Values of elastic constant C11, density and maximum zone-centre phonon frequency without LO shift for crystals of space group P-3m1

We calculated the elastic constant C11, density and maximum zone-centre phonon frequency without LO shift of 19 crystals of space group P-3m1 with r2SCAN, using the unnamed code, and collected the results in this table.

```
crystal,C11 (GPa),density (g/cm³),"max. phonon at Γ, no LO shift (cm⁻¹)"
TiNbN2,590,6.95,687.2
LiAgB2C2,585,5.07,1123.2
TaMo2C2N,577,10.77,680.8
Hf2TaC3,561,13.27,661.8
Hf2TiC3,498,10.40,689.8
HfTi2CN2,491,8.27,618.7
TaNbC,461,11.33,630.5
LiAuB2C2,439,6.35,786.2
TaMo2,386,12.65,230.5
Nb4Ru2CN,382,9.06,628.6
YGa2N3,358,6.73,636.8
Nb4Si2CN,290,6.82,589.1
Nb2Mo,282,9.13,199.3
Zr4Al2CN,265,5.47,571.0
Gd2O3,249,8.48,474.7
La2O3,212,6.58,441.2
ScInCu2O4,206,5.52,737.3
ZnNiSn2,138,7.90,227.3
In2CuAu,95,9.97,201.0
```

On the whole, a higher elastic constant C11 goes along with a higher maximum zone-centre phonon frequency without LO shift in this table. HfTi2CN2 doesn't follow this tendency: its elastic constant C11 is higher than that of ScInCu2O4 (491 GPa against 206 GPa), yet its maximum zone-centre phonon frequency without LO shift is lower (618.7 cm⁻¹ against 737.3 cm⁻¹).